Here are 16 crystals that contain iron, with their mean nearest-neighbour distance and Poisson's ratio as calculated with EAM using LAMMPS 22 Jul 2025.

```
crystal            mean nearest-neighbour distance (Å)  Poisson's ratio
Fe8Co7Ni (P4/mmm)                                 2.45            0.339
Fe7Pt (Cmmm)                                      2.46            0.309
FeCo3Ni4 (P2/m)                                   2.50            0.322
Fe2Co5Cu3 (P3m1)                                  2.51            0.346
Fe3W (Fm-3m)                                      2.52            0.323
Fe3Ni5Pt4 (Pmmm)                                  2.53            0.372
FeNi3Pt4 (P4mm)                                   2.54            0.375
Fe6AgPt (P4/mmm)                                  2.57            0.393
Fe2Pd (C2/c)                                      2.58            0.371
FeCoNiPd (P2/m)                                   2.58            0.350
Fe2NiPd (P4/mmm)                                  2.60            0.356
FeNiPt2 (Pmmm)                                    2.60            0.380
Fe2PdPt (Pmmm)                                    2.62            0.360
FePd (R-3m)                                       2.65            0.361
FePd3Pt4 (P-4m2)                                  2.71            0.377
FeAuPd6 (P4/mmm)                                  2.71            0.381
```

- By and large, the larger the mean nearest-neighbour distance, the higher the Poisson's ratio.
- FePd and Fe6AgPt go against this tendency. FePd has the larger mean nearest-neighbour distance (2.65 Å against 2.57 Å), yet its Poisson's ratio is lower than that of Fe6AgPt: 0.361 compared with 0.393.
- On average, the Poisson's ratio comes to 0.339 for the 4 crystals that contain cobalt, and to 0.363 for the rest.
- Fe6AgPt tops the list for Poisson's ratio with 0.393, while Fe7Pt comes last with 0.309.